Films with (010) faces that contain selenium with their calculated electron affinity and minimum direct gap

The electron affinity and minimum direct gap of 13 films with (010) faces that contain selenium are collected here. Each value is the result of a calculation with HSE06@PBE in GPAW. The structures come from an earlier relaxation with PBEsol.

\begin{tabular}{lrrrr}
\hline
crystal & crystal structure & film & electron affinity (eV) & minimum direct gap (eV) \\
\hline
NaLiY2Se4(010) & C2/m & 4.1 Å & 2.3 & 3.820 \\
Ag2Se(010) & Cmcm & 15.5 Å & 4.2 & 1.618 \\
ZnBe2CdTe3Se(010) & Cm & 8.2 Å & 3.0 & 3.000 \\
GaAgTeSe(010) & Cc & 4.3 Å & 3.4 & 2.945 \\
NaLiAl2Se4(010) & C222\_1 & 9.6 Å & 3.0 & 2.060 \\
MgCdSe2(010) & Pmn2\_1 & 8.5 Å & 3.7 & 2.984 \\
K3Se2Cl3O7(010) & – & 8 Å, Se at the surface & 2.9 & 3.540 \\
BaSeO3(010) & P2\_1/m & 8.5 Å & 1.9 & 5.050 \\
PdPtSe4(010) & P2\_1/c & 8.9 Å & 4.4 & 0.965 \\
Na3AlGeSe(010) & Ima2 & 13.8 Å & 1.9 & 1.207 \\
NaLiSb2Se4(010) & Cm & 14.3 Å & 4.4 & 0.587 \\
Ge4Sn2Te3Se3(010) & Cm & 12.5 Å & 3.9 & 0.933 \\
Ge4TeSeS2(010) & Cm & 9.9 Å & 3.9 & 1.272 \\
\hline
\end{tabular}

In most pairs of crystals, the one with the larger electron affinity has the smaller minimum direct gap. Compare MgCdSe2(010) with Na3AlGeSe(010). With 3.7 eV against 1.9 eV, MgCdSe2(010) has the larger electron affinity. Its minimum direct gap, however, is larger, at 2.984 eV against 1.207 eV.